Crystals of space group R32: volume per atom, density of states near the Fermi level and density

The table below lists the volume per atom, density of states near the Fermi level and density of 13 crystals of space group R32, calculated with r2SCAN in VASP 6.6.1.

```
crystal    volume per atom (Å³)  DOS within 0.2 eV of the Fermi level (states/eV per atom)  density (g/cm³)
Cr3Mo3Si2                12.995                                                      0.588              8.0
Cr3Mo3Sn2                15.079                                                      0.759              9.4
Ag5Sn                    18.249                                                      0.272             10.0
Cu5Sn                    13.175                                                      0.270              9.2
Au5Sn                    18.423                                                      0.265             16.6
Au5Pd                    17.138                                                      0.295             17.6
Hf3Ti3N4                 12.503                                                      0.393              9.8
SrNbAl2O6                10.184                                                      0.457              5.4
Ta5Mo3                   17.480                                                      0.949             14.2
Nb3Ga2W3                 16.216                                                      0.975             12.4
Ni3S2                    13.117                                                      0.400              6.1
Nb2VN3                   10.151                                                      0.106              7.6
IrRu5                    13.663                                                      0.815             14.1
```

Between density and density of states near the Fermi level, the table shows no evident trend. The 3 crystals that contain molybdenum have a mean density of states near the Fermi level of 0.765 states/eV per atom, while the others average 0.425 states/eV per atom.